Crystals that contain zinc: calculated minimum direct gaps

Calculations with HSE06@PBE in GPAW supplied the minimum direct gaps shown here for 12 crystals that contain zinc. Relaxation of the structures had been done with PBEsol ahead of these runs. Only the formula is needed for the mean atomic mass, so it is not a result of the calculations.

| crystal | mean atomic mass (u) | minimum direct gap (eV) |
|---|---|---|
| MgZnSi2N4 (Pc) | 25 | 5.537 |
| HfZnO3 (R3c) | 58 | 5.440 |
| Mg5Zn2O7 (C2/m) | 26 | 5.341 |
| Ba2ZnO3 (C2/c) | 65 | 4.684 |
| MgZnO2 (P4/mmm) | 30 | 4.553 |
| ZnPdF6 (R-3) | 36 | 3.809 |
| CaZnO2 (R3m) | 34 | 3.277 |
| Mg2ZnCdTe4 (P-42m) | 92 | 2.350 |
| Zn4TeSe3 (Cm) | 78 | 1.871 |
| Mg2Zn3Cd3O8 (P3m1) | 44 | 1.691 |
| ZnSnP2 (I-42d) | 62 | 1.671 |
| ZnCd2Te3 (Cmc2_1) | 112 | 1.641 |

In general, a higher mean atomic mass goes with a smaller minimum direct gap in this table. HfZnO3 and MgZnO2 run against this tendency: HfZnO3 has the higher mean atomic mass of the two (58 u against 30 u), yet its minimum direct gap is larger (5.440 eV against 4.553 eV).